The table lists the work function and density of states near the Fermi level of 10 films that contain copper, all calculated with WC in SIESTA. All structures here are relaxed beforehand with PBEsol.

| crystal | crystal structure | film | work function (eV) | DOS within 0.2 eV of the Fermi level (states/eV per atom) |
|---|---|---|---|---|
| AlCoCu(110) | I4mm | 4.0 Å | 4.42 | 0.9 |
| Fe2Ni3Cu4(010) | – | 11 Å, Fe at the surface | 4.43 | 0.8 |
| ZrCuSi2(100) | P4/nmm | 5.5 Å | 4.07 | 0.5 |
| NiCu2(010) | – | 11 Å, Cu at the surface | 4.75 | 0.8 |
| Ti2CuAu(110) | P4mm | 9.0 Å | 4.23 | 0.8 |
| CuAuSb(010) | Pmm2 | 10.5 Å | 4.55 | 0.4 |
| CuAu3(311) | Cu3Au type | 4.8 Å | 5.00 | 0.3 |
| ZnCu6(11-20) | R-3m | 3.8 Å | 4.16 | 0.3 |
| CuAuSn8(100) | C222 | 12.9 Å | 4.11 | 0.5 |
| ZrCuSiAs(100) | P4/nmm | 7.3 Å | 4.49 | 0.5 |

We find the largest work function for CuAu3(311), at 5.00 eV, and the smallest work function for ZrCuSi2(100), at 4.07 eV. Here the work function gives no clear guide to the density of states near the Fermi level.